### Calculated substitution energy, density of states near the Fermi level and distance to the site's neighbours of point defects in crystals that contain hafnium

The table below gives the substitution energy, density of states near the Fermi level and distance to the site's neighbours of 6 point defects in crystals that contain hafnium, calculated with r2SCAN+D3(BJ)-ATM in the unnamed code.

| crystal | crystal structure | defect | substitution energy (eV) | DOS within 0.4 eV of the Fermi level (states/eV per atom) | mean distance to neighbours (Å) |
|---|---|---|---|---|---|
| Hf3Te2S4 | P3m1 | Ta-doped, cell of 36 atoms | 2.60 | 0.267 | 2.512 |
| HfB2 | P6/mmm | S-doped, cell of 54 atoms | 5.11 | 0.167 | 1.983 |
| HfTaC2 | R-3m | Cl-doped, cell of 28 atoms | 2.09 | 0.226 | 2.525 |
| Hf5Te4 | I4/m | P-doped, cell of 27 atoms | −0.49 | 0.569 | 2.679 |
| Hf4InN3 | P6_3/mmc | C-doped, cell of 48 atoms | 1.02 | 0.220 | 2.235 |
| Hf4CN2 | I-4m2 | Sn-doped, cell of 35 atoms | 3.85 | 0.397 | 2.453 |

Of the crystals in the table, S-doped HfB2 has the highest substitution energy, at 5.11 eV, and P-doped Hf5Te4 has the lowest substitution energy, at −0.49 eV. The distance to the site's neighbours and the substitution energy tend to move in opposite directions: crystals with a larger distance to the site's neighbours mostly show a lower substitution energy. An exception can be seen in Ta-doped Hf3Te2S4, whose distance to the site's neighbours (2.512 Å) is larger than that of C-doped Hf4InN3 (2.235 Å), while its substitution energy (2.60 eV) is higher than that of C-doped Hf4InN3 (1.02 eV).